Band gap, Debye temperature and longitudinal speed of sound across crystals that contain magnesium

We calculate the band gap, Debye temperature and longitudinal speed of sound of 13 crystals that contain magnesium with LDA, running GPAW, and collect the results in this table.

| crystal | structure | band gap (eV) | elastic Debye temperature (K) | longitudinal speed of sound (km/s) |
|---|---|---|---|---|
| Mg3CdO4 | Pm-3m | 1.17 | 663.34 | 7.6 |
| MgO | rock salt | 5.03 | 954.42 | 9.8 |
| MgNi2Sb | Heusler | 0.00 | 349.98 | 5.1 |
| MgNiP | half-Heusler | 0.00 | 440.85 | 6.4 |
| MgHgS2 | P-4m2 | 1.10 | 212.97 | 4.1 |
| Mg2SnS3 | P-3m1 | 0.85 | 411.34 | 5.9 |
| CsRbMgSe2 | P-4m2 | 1.35 | 171.05 | 3.2 |
| Mg2PI | R-3m | 0.75 | 321.77 | 4.8 |
| Mg4AuRh3 | Im-3m | 0.00 | 363.11 | 5.0 |
| MgNi2Sn | Heusler | 0.00 | 374.09 | 5.2 |
| Mg2SiPbP4 | I-4 | 0.86 | 321.47 | 5.3 |
| MgS | zinc blende | 3.37 | 355.36 | 6.4 |
| BaMg2Bi2 | P-3m1 | 0.67 | 204.47 | 3.4 |

The table's highest Debye temperature belongs to MgO (954.42 K), its lowest to CsRbMgSe2 (171.05 K). The longitudinal speed of sound and the Debye temperature tend to rise together: a higher longitudinal speed of sound usually comes with a higher Debye temperature. The tendency does not hold for Mg2SiPbP4 and Mg4AuRh3. Although Mg2SiPbP4 has a higher longitudinal speed of sound (5.3 km/s, against 5.0 km/s for Mg4AuRh3), its Debye temperature of 321.47 K is lower than the 363.11 K of Mg4AuRh3.